We calculated the formation energy, volume per atom and density of 19 crystals that contain sulfur with PBE as implemented in CP2K 2026.2, and the values are collected in the table. The mean atomic mass was not calculated but followed directly from the formula of each crystal.

```json
[
  {"crystal": "NaInS2", "structure": "R-3m", "formation energy (eV/atom)": -0.919, "volume per atom (Å³)": 21.732, "mean atomic mass (u)": 50.48, "density (g/cm³)": 3.857},
  {"crystal": "TiMo2SnS8", "structure": "C2/m", "formation energy (eV/atom)": -0.685, "volume per atom (Å³)": 21.170, "mean atomic mass (u)": 51.25, "density (g/cm³)": 4.020},
  {"crystal": "YCu2PS2", "structure": "I4/mmm", "formation energy (eV/atom)": -0.575, "volume per atom (Å³)": 20.899, "mean atomic mass (u)": 51.85, "density (g/cm³)": 4.120},
  {"crystal": "WS3", "structure": "P2_1/c", "formation energy (eV/atom)": -0.369, "volume per atom (Å³)": 27.933, "mean atomic mass (u)": 70.00, "density (g/cm³)": 4.162},
  {"crystal": "Ag2As2Se3S3", "structure": "Cm", "formation energy (eV/atom)": -0.015, "volume per atom (Å³)": 26.616, "mean atomic mass (u)": 69.87, "density (g/cm³)": 4.359},
  {"crystal": "Zn5Se2S3", "structure": "R3m", "formation energy (eV/atom)": -0.787, "volume per atom (Å³)": 21.665, "mean atomic mass (u)": 58.10, "density (g/cm³)": 4.453},
  {"crystal": "WS3", "structure": "ReO3 type", "formation energy (eV/atom)": -0.093, "volume per atom (Å³)": 25.453, "mean atomic mass (u)": 70.00, "density (g/cm³)": 4.567},
  {"crystal": "Cd4TeS3", "structure": "Amm2", "formation energy (eV/atom)": -0.572, "volume per atom (Å³)": 28.896, "mean atomic mass (u)": 84.18, "density (g/cm³)": 4.838},
  {"crystal": "Nb3S4", "structure": "P6_3/m", "formation energy (eV/atom)": -1.149, "volume per atom (Å³)": 19.609, "mean atomic mass (u)": 58.14, "density (g/cm³)": 4.923},
  {"crystal": "Mn3RuS8", "structure": "R-3", "formation energy (eV/atom)": -0.519, "volume per atom (Å³)": 14.533, "mean atomic mass (u)": 43.53, "density (g/cm³)": 4.974},
  {"crystal": "Cd3TeSeS", "structure": "P3m1", "formation energy (eV/atom)": -0.615, "volume per atom (Å³)": 30.789, "mean atomic mass (u)": 95.98, "density (g/cm³)": 5.176},
  {"crystal": "Zn5Te4S", "structure": "R3m", "formation energy (eV/atom)": -0.486, "volume per atom (Å³)": 27.776, "mean atomic mass (u)": 86.94, "density (g/cm³)": 5.197},
  {"crystal": "ZrS", "structure": "rock salt", "formation energy (eV/atom)": -1.440, "volume per atom (Å³)": 17.938, "mean atomic mass (u)": 61.64, "density (g/cm³)": 5.706},
  {"crystal": "ScAuTeS", "structure": "R3m", "formation energy (eV/atom)": -0.814, "volume per atom (Å³)": 27.624, "mean atomic mass (u)": 100.40, "density (g/cm³)": 6.035},
  {"crystal": "Sn2Pb2TeSe2S", "structure": "P4/mmm", "formation energy (eV/atom)": -0.429, "volume per atom (Å³)": 30.012, "mean atomic mass (u)": 121.18, "density (g/cm³)": 6.705},
  {"crystal": "Pb4SeS3", "structure": "Cmmm", "formation energy (eV/atom)": -0.556, "volume per atom (Å³)": 27.814, "mean atomic mass (u)": 125.49, "density (g/cm³)": 7.492},
  {"crystal": "Ca2Ir2SO5", "structure": "Cm", "formation energy (eV/atom)": -1.458, "volume per atom (Å³)": 12.780, "mean atomic mass (u)": 57.67, "density (g/cm³)": 7.492},
  {"crystal": "Hf2SN", "structure": "P4/mmm", "formation energy (eV/atom)": -1.114, "volume per atom (Å³)": 14.250, "mean atomic mass (u)": 100.76, "density (g/cm³)": 11.742},
  {"crystal": "Ni2W2CS", "structure": "Pmn2_1", "formation energy (eV/atom)": 0.194, "volume per atom (Å³)": 12.106, "mean atomic mass (u)": 88.19, "density (g/cm³)": 12.097}
]
```

The density ranged from 3.857 g/cm³ for NaInS2 to 12.097 g/cm³ for Ni2W2CS. A tendency was seen for the mean atomic mass to be higher in crystals with a higher density. The trend was broken by Ca2Ir2SO5 and Cd4TeS3: although the density was higher for Ca2Ir2SO5 (7.492 g/cm³) than for Cd4TeS3 (4.838 g/cm³), the mean atomic mass of Ca2Ir2SO5 was lower, at 57.67 u against 84.18 u. Although the atoms of Cd4TeS3 are heavier, it is the less dense of the two because they take up more room, with a volume per atom of 28.896 Å³ against 12.780 Å³ for Ca2Ir2SO5. Another exception concerned Mn3RuS8 and WS3 (P2_1/c). The density of Mn3RuS8, 4.974 g/cm³, was higher than the 4.162 g/cm³ of WS3 (P2_1/c), whereas its mean atomic mass, 43.53 u, was lower than the 70.00 u found for WS3 (P2_1/c). The volume per atom of WS3 (P2_1/c) is 27.933 Å³, against 14.533 Å³ for Mn3RuS8. This larger volume makes WS3 (P2_1/c) the less dense crystal even though its atoms are heavier.